The table lists elastic constant C13, elastic constant C12 and Debye temperature for 12 crystals of three elements. All values are calculated with PET-OMat-S+D3(BJ) in UPET.

| crystal | C13 (GPa) | C12 (GPa) | elastic Debye temperature (K) |
|---|---|---|---|
| Ga3InAs4 (P-4m2) | 49 | 27.4 | 284.10 |
| Cd2SeS (P-4m2) | 48 | 33.0 | 191.85 |
| Zn3Te2Se (P3m1) | 30 | 37.6 | 225.31 |
| Sc5InN6 (P4/mmm) | 109 | 85.7 | 768.90 |
| MgCd2Te3 (I-4m2) | 34 | 24.1 | 151.08 |
| GaIn2P3 (I-4m2) | 54 | 30.2 | 320.77 |
| Ga2InAs3 (P6_3mc) | 29 | 44.2 | 271.59 |
| In3As2P (P6_3mc) | 31 | 41.7 | 245.19 |
| Al3As2P (P6_3mc) | 39 | 55.5 | 419.31 |
| SrMgSe2 (R-3m) | 35 | 36.8 | 295.44 |
| TaGaC2 (P6_3mc) | 96 | 144.3 | 349.39 |
| Li2TiF6 (P4_2/mnm) | 30 | 49.5 | 489.65 |

Debye temperature ranges from 151.08 K for MgCd2Te3 to 768.90 K for Sc5InN6. Where Debye temperature is higher, elastic constant C12 is mostly higher as well. An exception is GaIn2P3: its Debye temperature is higher than that of In3As2P (320.77 K against 245.19 K), yet its elastic constant C12 is lower (30.2 GPa against 41.7 GPa).